Calculated maximum gap near the Fermi level, distance to the site's neighbours and substitution energy of arsenic-doped crystals

For 8 arsenic-doped crystals, the table lists the maximum gap near the Fermi level, distance to the site's neighbours and substitution energy as computed with PBEsol. I ran all calculations in the unnamed plane-wave code.

```
crystal    crystal structure                                                              defect  max. gap near the Fermi level (eV)  mean distance to neighbours (Å)  substitution energy (eV)
Sb4SeS5               P2_1/m                                          As-doped, cell of 40 atoms                                 0.8                             2.70                      1.39
Li3P                P6_3/mmc  As-doped, +2% biaxial strain in the (0001) plane, cell of 72 atoms                                 0.7                             2.69                     -0.06
LiNbO2              P6_3/mmc                                          As-doped, cell of 32 atoms                                 1.2                             2.48                      6.93
Ga2Se2S                 Imm2                                          As-doped, cell of 45 atoms                                 1.3                             2.42                      1.60
Zn3Ga2Se6                 R3                                          As-doped, cell of 33 atoms                                 0.9                             2.40                      1.73
Zn3HgS4                   Pm   As-doped, +2% biaxial strain in the (010) plane, cell of 32 atoms                                 0.9                             2.40                      2.40
ZnS                      R3m                                          As-doped, cell of 30 atoms                                 1.7                             2.38                      2.60
MgSiO3                  Pnma                                          As-doped, cell of 40 atoms                                 1.8                             2.30                     10.70
```

Crystals with a larger maximum gap near the Fermi level tend to have a higher substitution energy as well. An exception: As-doped Ga2Se2S has a larger maximum gap near the Fermi level than As-doped Zn3HgS4 (1.3 eV against 0.9 eV), yet its substitution energy of 1.60 eV is lower than the 2.40 eV of As-doped Zn3HgS4. The substitution energy ranges from -0.06 eV for As-doped Li3P to 10.70 eV for As-doped MgSiO3. Defect energies are given for neutral defects, with atoms exchanged with the pure elements.